Crystals that contain sulfur and their density, effective hole mass, band gap and volume per atom

The table that follows gathers 8 crystals that contain sulfur together with their density, effective hole mass, band gap and volume per atom. The values are not measured but calculated, with PW91 as implemented in SIESTA. The band gaps reported here come from PW91, which usually underestimates them compared with measurement.

```
crystal,structure,density (g/cm³),hole mass (mₑ),band gap (eV),volume per atom (Å³)
MgS,P6_3mc,1.976,0.75,3.31,23.68
Ca2Ti2SO5,Amm2,3.338,0.93,1.86,14.33
Zn6SeS5,P3m1,4.250,0.45,1.74,20.56
Mg2HgSeS2,Imm2,4.181,0.89,1.32,25.97
Cs2S3,Cmc2_1,3.351,3.39,1.32,35.87
Be2HgSeS2,Imm2,5.344,0.73,1.24,18.73
CdS,P6_3mc,4.558,0.31,1.17,26.32
Mg3Hg2SeS4,R3m,4.457,0.25,0.52,25.38
```

The effective hole mass ranges from 0.25 mₑ for Mg3Hg2SeS4 to 3.39 mₑ for Cs2S3. I find that density and effective hole mass tend to move in opposite directions: where the density is higher, the effective hole mass is usually smaller.

Consider Cs2S3 and MgS. The density is 3.351 g/cm³ for Cs2S3 and 1.976 g/cm³ for MgS, so Cs2S3 has the higher density. Its effective hole mass, however, is larger: 3.39 mₑ, as against 0.75 mₑ. I find Ca2Ti2SO5 and Cs2S3 almost equal in density (3.338 g/cm³ and 3.351 g/cm³), yet far apart in effective hole mass (0.93 mₑ and 3.39 mₑ).